## Results for crystals of two elements: elastic constant C13 and effective electron mass

For 19 crystals of two elements, we calculated the elastic constant C13 and effective electron mass with rev-vdW-DF2, using VASP 6.6.1. The results are collected in the table.

```
crystal            C13 (GPa)  electron mass (mₑ)
PtS2 (P6_3mc)             23                0.29
SnSe2 (CdI2 type)         17                0.26
HgS (P3_221)              17                0.76
HgBr (I4/mmm)             16                0.32
WTe2 (R3m)                15                0.45
WS2 (R3m)                 14                0.56
WTe2 (P6_3/mmc)           12                0.42
WSe2 (P6_3/mmc)           12                0.48
MoS2 (P6_3/mmc)           11                0.61
WS2 (P6_3/mmc)            11                0.53
MnCl2 (R-3m)              11                1.49
GaS (P6_3/mmc)            10                0.18
ZrS2 (P6_3mc)             10                0.66
HfS2 (CdI2 type)           9                0.56
MgCl2 (CdI2 type)          8                0.37
SiH (P-3m1)                6                0.31
SI2 (rutile)               4                0.38
BN (R3m)                   0                0.50
BP (P6_3/mmc)             -1                0.50
```

With 23 GPa, the elastic constant C13 of PtS2 is the highest in this table. The elastic constant C13 of BP, -1 GPa, is the lowest. The elastic constant C13 does not follow the effective electron mass in any clear way here.